### Films that contain sodium: surface energy, minimum direct gap and ionisation energy

For 11 films that contain sodium, the surface energy, minimum direct gap and ionisation energy were calculated with r2SCAN in VASP and collected in the table below.

```
crystal,crystal structure,film,surface energy (J/m²),minimum direct gap (eV),ionisation energy (eV)
NaInSe2(11-20),R-3m,7.9 Å,0.335,2.3,5.7
NaCoO2(11-20),R-3m,8.7 Å,2.044,0.5,3.7
Na3PN2O6(010),Imm2,10.5 Å,0.253,2.8,5.6
NaBiS2(11-20),R-3m,16.3 Å,0.488,2.0,5.0
NaBF4(001),Cmcm,13.7 Å,0.192,9.2,9.8
Na3BiO4(010),P2/c,13.4 Å,0.709,1.5,5.0
NaBrO3(001),P2_13,6.7 Å,0.233,5.0,7.0
NaReO4(001),I4_1/a,5.8 Å,0.230,4.1,8.4
NaH(001),rock salt,9.6 Å,0.257,4.6,4.4
NaTaN2(11-20),R-3m,7.8 Å,1.931,1.1,3.8
NaNO2(110),Imm2,15.2 Å,0.171,2.8,6.0
```

Where the ionisation energy was higher, the surface energy was mostly lower. NaReO4(001) and NaNO2(110) did not fit this. The ionisation energy of NaReO4(001) was higher (8.4 eV against 6.0 eV), but its surface energy, 0.230 J/m², was higher than the 0.171 J/m² of NaNO2(110). NaBF4(001) came out with the highest ionisation energy (9.8 eV), while NaCoO2(11-20) had the lowest (3.7 eV).